Crystals of space group Pmn2_1 that contain nitrogen: lattice parameter c, maximum zone-centre phonon frequency without LO shift and formation energy

I calculated the lattice parameter c, maximum zone-centre phonon frequency without LO shift and formation energy of 7 crystals of space group Pmn2_1 that contain nitrogen with MACE-MPA-0 in MACE, and the table below lists the results.

```
crystal  c (Å)  max. phonon at Γ, no LO shift (cm⁻¹)  formation energy (eV/atom)
ZrHfCN   5.562                                647.42                     -1.3153
ZrHfN    5.245                                463.47                     -1.2841
ZrTiN    5.194                                476.18                     -1.2378
HfTiN    5.060                                497.92                     -1.2821
ZrRuN    5.011                                348.65                     -0.6436
ScInN2   5.003                                588.65                     -0.7998
ZrVN     4.942                                454.35                     -0.9897
```

ZrHfCN has the largest lattice parameter c in the table (5.562 Å), and ZrVN has the smallest lattice parameter c (4.942 Å). Crystals with a larger lattice parameter c mostly have a lower formation energy, though not in every case. ZrRuN and ZrVN do not fit the trend: lattice parameter c 5.011 Å against 4.942 Å, yet formation energy -0.6436 eV/atom against -0.9897 eV/atom, so the formation energy of ZrRuN is higher. The 3 crystals that contain hafnium have a mean lattice parameter c of 5.289 Å, the others one of 5.037 Å.